The following table gives birefringence, elastic constant C33, shear modulus and refractive index for each of 15 crystals of space group R3, as calculated at the PBEsol level in VASP 6.6.1.

| crystal | birefringence, extraordinary less ordinary index | C33 (GPa) | shear modulus (GPa) | long-wavelength refractive index |
|---|---|---|---|---|
| Mg2SiGeO6 | -0.0765 | 317.9 | 111.64 | 1.843 |
| Y2AlGaO6 | -0.0616 | 157.9 | 86.38 | 2.089 |
| In3BiO6 | -0.0907 | 168.7 | 52.53 | 2.384 |
| Zr3Si3N8 | -0.0546 | 349.4 | 72.45 | 2.683 |
| SiBPN4 | -0.0134 | 358.1 | 87.50 | 1.949 |
| Mg2TiSnO6 | -0.2137 | 243.0 | 80.08 | 2.096 |
| Hf2ZnCdO6 | -0.1108 | 191.7 | 45.29 | 2.167 |
| CsCdAs3O6 | 0.0315 | 75.8 | 11.58 | 1.934 |
| ScAl5N6 | 0.0639 | 247.1 | 94.94 | 2.244 |
| LaSc2AlO6 | -0.1291 | 258.2 | 88.66 | 2.179 |
| ZnCdSiGeO6 | 0.0097 | 218.1 | 58.22 | 2.064 |
| LuAl3O6 | -0.0342 | 313.5 | 107.84 | 1.905 |
| Cd2SiGeO6 | 0.0606 | 247.2 | 60.84 | 2.102 |
| Lu2GaInO6 | -0.0704 | 219.0 | 68.57 | 2.136 |
| Mg2HfSnO6 | -0.0177 | 267.6 | 93.36 | 2.007 |

Among these crystals, SiBPN4 has the highest elastic constant C33 (358.1 GPa), while CsCdAs3O6 has the lowest (75.8 GPa). The elastic constant C33 and the shear modulus tend to rise together: a higher elastic constant C33 usually comes with a higher shear modulus.

Not every pair follows the rule. For Zr3Si3N8 the elastic constant C33 is 349.4 GPa and for ScAl5N6 it is 247.1 GPa, yet the shear modulus of Zr3Si3N8 (72.45 GPa) is lower than that of ScAl5N6 (94.94 GPa). The 3 crystals that contain nitrogen have a mean elastic constant C33 of 318.2 GPa, the others one of 223.2 GPa.

These calculations say nothing about whether all of the crystals can be made, and some of them have so far been described only on paper.